This table shows the change in volume per atom and distance to the site's neighbours of 9 point defects in crystals that contain copper. None of the values is measured: all were calculated in SevenNet 0.13.0 with SevenNet-0.

| crystal | crystal structure | defect | change in volume (%) | mean distance to neighbours (Å) |
|---|---|---|---|---|
| AlCu | C2/m | 20% Sn | 6.7 | 2.8512 |
| Cu | P6_3/mmc | 25% Zn | 5.1 | 2.6179 |
| Co2NiCu | Pmm2 | 12.5% Pt | 0.8 | 2.5571 |
| Co9Cu5 | P3m1 | 11.1% Fe | 0.7 | 2.5200 |
| NiCu3 | Fm-3m | Fe-doped, cell of 32 atoms | 0.3 | 2.4913 |
| NiCu | WC type | 5.56% Co | −0.2 | 2.4975 |
| CuAg2Sn | Pmmn | 25% In | −0.5 | 2.9277 |
| Al7Cu | C2/m | 14.3% Si, −3.6% biaxial strain in the (001) plane | −0.7 | 2.7866 |
| In4CuAg3Te8 | P-4 | Si-doped, cell of 32 atoms | −1.8 | 2.6176 |

Of all the crystals listed, AlCu with 20% Sn has the largest change in volume per atom, at 6.7 %. The smallest change in volume per atom belongs to Si-doped In4CuAg3Te8, at −1.8 %. In this table the distance to the site's neighbours and the change in volume per atom show no clear relation to each other. Cu with 25% Zn and Si-doped In4CuAg3Te8 have nearly the same distance to the site's neighbours (2.6179 Å and 2.6176 Å), but clearly different changes in volume per atom: 5.1 % and −1.8 %.